A comparison of crystals of space group P6/mmm by density and volume per atom

My calculations with PBE+D3 in ABINIT gave the density and volume per atom of the 6 crystals of space group P6/mmm shown in the table. The mean atomic mass in the table is not a result of my calculations. It follows directly from the formula of each crystal.

```
crystal  density (g/cm³)  mean atomic mass (u)  volume per atom (Å³)
MgB2                 2.7                    15                   9.4
TiB2                 4.6                    23                   8.4
Ti                   4.8                    48                  16.4
As                   5.0                    75                  25.0
CrB2                 5.4                    25                   7.5
ZrB2                 6.2                    38                  10.1
```

As far as I can see, the volume per atom tends to be larger where the mean atomic mass is higher, with some exceptions. I noticed at least one case that does not fit. With 25 u, the mean atomic mass of CrB2 is higher than the 15 u of MgB2, but the volume per atom of CrB2 is smaller, at 7.5 Å³ against 9.4 Å³.